Exercise: defect formation energy and maximum gap near the Fermi level for oxygen interstitials

We look at 9 oxygen interstitials. The table gives their defect formation energy and maximum gap near the Fermi level. The values were calculated in the unnamed plane-wave code with PBE.

```
crystal,crystal structure,defect,defect formation energy (eV),max. gap near the Fermi level (eV)
ZrPdSn,half-Heusler,"O interstitial, cell of 25 atoms",-1.05,0.2
ZnHg2Te3,C2,"O interstitial, cell of 25 atoms",-0.94,0.6
CuAg3I4,P-43m,"O interstitial, cell of 33 atoms",0.85,0.9
YScTa2O8,P2,"O interstitial, cell of 25 atoms",1.37,3.7
NaLiTaNbO6,R3,"O interstitial, cell of 41 atoms",1.44,3.0
Sc2O3,C2/m,"O interstitial, cell of 31 atoms",1.49,3.6
Y2Si2O7,C2/m,"O interstitial, cell of 34 atoms",1.53,4.3
ZrHfSi2O8,Pm,"O interstitial, cell of 25 atoms",1.54,3.9
NaMnO2,P2/c,"O interstitial, cell of 33 atoms",1.62,1.4
```

The O interstitial in Y2Si2O7 has the largest maximum gap near the Fermi level in the table, 4.3 eV. The smallest maximum gap near the Fermi level belongs to the O interstitial in ZrPdSn, with 0.2 eV. The maximum gap near the Fermi level and the defect formation energy mostly rise together. A crystal with a larger maximum gap near the Fermi level usually has a higher defect formation energy. The trend fails for the O interstitial in YScTa2O8 and the O interstitial in NaMnO2. Their maximum gap near the Fermi level values are 3.7 eV and 1.4 eV. Their defect formation energy values are 1.37 eV and 1.62 eV. The defect formation energy of the O interstitial in YScTa2O8 is lower, although its maximum gap near the Fermi level is larger. 6 crystals in the table contain oxygen. Their mean maximum gap near the Fermi level is 3.3 eV. The other crystals have a mean maximum gap near the Fermi level of 0.6 eV. The defect energies are for neutral defects. Atoms that are added or removed are exchanged with the pure elements.